**Density, electron–phonon coupling constant and volume per atom in crystals that contain aluminium**

The table below lists 8 crystals that contain aluminium. For each crystal it gives the density, electron–phonon coupling constant and volume per atom. All values were calculated with r2SCAN in the unnamed code.

```
crystal           density (g/cm³)  electron–phonon coupling λ  volume per atom (Å³)
VAl2Mo5 (P-4m2)             8.159                        0.25                 14.87
TiAl5 (R-3c)                3.172                        0.52                 15.95
Al3NiCuIr (P4mm)            8.625                        0.18                 12.69
Sc2AlSi2 (Immm)             3.285                        0.34                 17.49
Zr2AlSi2 (Immm)             5.137                        0.38                 17.17
Ta2Al3Ni (R-3m)             9.502                        0.24                 14.61
Al5Cu (C2/m)                3.630                        0.44                 15.13
Al3Ag (Pmmm)                4.787                        0.45                 16.37
```

A pattern appears when we sort by density. As the density becomes higher, the electron–phonon coupling constant mostly becomes smaller. Some crystals may break the pattern. Take Al3Ag and Sc2AlSi2 as a counterexample. Their density values are 4.787 g/cm³ and 3.285 g/cm³. Their electron–phonon coupling constant values are 0.45 and 0.34. So Al3Ag has the higher density, but its electron–phonon coupling constant is larger. Let us start with the electron–phonon coupling constant. TiAl5 has the largest electron–phonon coupling constant in the table, at 0.52. Al3NiCuIr has the smallest, at 0.18.